### Table: bulk modulus and band gap for crystals with the rock-salt structure

Runs with LDA in ABINIT give the bulk modulus and band gap of 7 crystals with the rock-salt structure shown below. Calculations with LDA usually give band gaps smaller than experiment.

| crystal | bulk modulus (GPa) | band gap (eV) |
|---|---|---|
| NaF | 61 | 6.48 |
| BeO | 271 | 8.60 |
| PbO | 110 | 0.00 |
| BaO | 85 | 1.70 |
| LiH | 41 | 2.54 |
| CuH | 173 | 0.00 |
| LiF | 87 | 9.75 |

No clear trend links bulk modulus to band gap in this table.